**Calculation of volume per atom and density for crystals of space group Pm-3m**

The table lists the volume per atom and density of 10 crystals of space group Pm-3m, as calculated at the PBE level with VASP 6.6.1. The mean atomic mass is not a result of the calculations but follows directly from the chemical formula.

```
crystal,volume per atom (Å³),density (g/cm³),mean atomic mass (u)
TiIn4,31.94,5.27,101.4
Be3Ga2,15.65,3.53,33.3
CaSn4,37.85,4.52,103.0
Mg3PN,14.59,2.68,23.6
Tc,16.23,9.92,97.0
MoH6,4.88,4.96,14.6
Cs3C5,31.96,2.98,57.3
Nb3As2,21.48,6.63,85.7
Na4Y3N,25.25,3.06,46.6
Nb4Ga,21.11,6.94,88.3
```

A higher mean atomic mass is, in most cases, accompanied by a larger volume per atom. A departure from this tendency is seen for Tc and Cs3C5. Although the mean atomic mass of Tc (97.0 u) is higher than that of Cs3C5 (57.3 u), its volume per atom is smaller, at 16.23 Å³ against 31.96 Å³. The extremes of the volume per atom are given by CaSn4 with 37.85 Å³ at the upper end and by MoH6 with 4.88 Å³ at the lower end.